### Calculated work function and density of states near the Fermi level of films with (101) faces

For 9 films with (101) faces I calculated the work function and density of states near the Fermi level with PBE, using SIESTA 5.4.2, and the following table sets out the results. The crystal structures had been relaxed beforehand with a different method, PBEsol.

```
crystal        crystal structure                    film  work function (eV)  DOS within 0.2 eV of the Fermi level (states/eV per atom)
RbFe2Bi2(101)             I4/mmm                   3.5 Å                 3.3                                                       0.65
LaMn2Ge2(101)             I4/mmm                   7.5 Å                 4.2                                                       0.74
CoNiSi4(101)              P4/mmm                  12.3 Å                 4.8                                                       0.26
TlCu2Se2(101)             I4/mmm                  11.0 Å                 5.2                                                       0.44
FeNi(101)                 P4/mmm                  10.1 Å                 4.7                                                       0.83
FePt(101)                 P4/mmm                  17.5 Å                 4.9                                                       0.74
Tl2Au(101)                I4/mcm                  11.1 Å                 3.6                                                       0.36
BaMn2P2(101)                   –  11 Å, P at the surface                 3.7                                                       0.66
AgO(101)                P4_2/mmc                   5.6 Å                 5.5                                                       0.47
```

I can make out no clear relation between work function and density of states near the Fermi level in this table. Splitting the table into the 3 crystals that contain iron and the rest, I find mean values of density of states near the Fermi level of 0.74 states/eV per atom and 0.49 states/eV per atom. Of the crystals in the table, FeNi(101) has the highest density of states near the Fermi level (0.83 states/eV per atom) and CoNiSi4(101) the lowest (0.26 states/eV per atom).